Table of crystals of space group Cmm2 with volume per atom, density, effective electron mass and formation energy

For 13 crystals of space group Cmm2 I calculated the volume per atom, density, effective electron mass and formation energy with r2SCAN, using VASP, and collected the results in the table below.

| crystal | volume per atom (Å³) | density (g/cm³) | electron mass (mₑ) | formation energy (eV/atom) |
|---|---|---|---|---|
| SiGeSn2O8 | 10.26 | 6.28 | 0.3 | -2.0648 |
| Ba3Ti2SnO9 | 13.38 | 6.38 | 1.2 | -3.1381 |
| NbCu3S2O2 | 18.94 | 4.16 | 0.5 | -0.9284 |
| Mg3Be3Cd2S8 | 19.86 | 3.04 | 0.3 | -1.2042 |
| Be3CdTe2S2 | 21.05 | 4.52 | 0.3 | -0.6378 |
| Mg3Zn3Cd2S8 | 22.05 | 3.53 | 0.2 | -1.1751 |
| NbCu3Te2S2 | 23.49 | 5.33 | 1.0 | -0.5479 |
| Si5GeSn2 | 23.71 | 3.94 | 0.3 | 0.1140 |
| Al2Ga2SbAs3 | 24.35 | 4.60 | 0.1 | -0.4347 |
| Zn3CdTe2S2 | 25.27 | 5.16 | 0.1 | -0.6787 |
| Al2Ga2Sb3P | 26.76 | 4.57 | 0.2 | -0.2852 |
| Zn3CdTe2Se2 | 27.10 | 5.53 | 0.1 | -0.6600 |
| Cs4Au4I7Br5 | 39.29 | 5.51 | 0.1 | -1.0566 |

The largest volume per atom in the table belongs to Cs4Au4I7Br5 (39.29 Å³). The smallest belongs to SiGeSn2O8 (10.26 Å³). On the whole, volume per atom and effective electron mass move in opposite directions here. Where the volume per atom is larger, the effective electron mass is usually smaller. NbCu3Te2S2 and SiGeSn2O8 go against the trend. The volume per atom is larger for NbCu3Te2S2 (23.49 Å³ versus 10.26 Å³), but the effective electron mass of NbCu3Te2S2 (1.0 mₑ) is larger than that of SiGeSn2O8 (0.3 mₑ). We see the same kind of exception with Si5GeSn2 and Mg3Zn3Cd2S8. Although the volume per atom of Si5GeSn2 is larger (23.71 Å³ against 22.05 Å³), its effective electron mass is larger: 0.3 mₑ for Si5GeSn2 versus 0.2 mₑ for Mg3Zn3Cd2S8. NbCu3Te2S2 and Si5GeSn2 have nearly the same volume per atom (23.49 Å³ and 23.71 Å³), but their effective electron mass differs clearly: 1.0 mₑ against 0.3 mₑ. The 3 crystals that contain oxygen have a mean volume per atom of 14.19 Å³, and the rest have a mean of 25.29 Å³.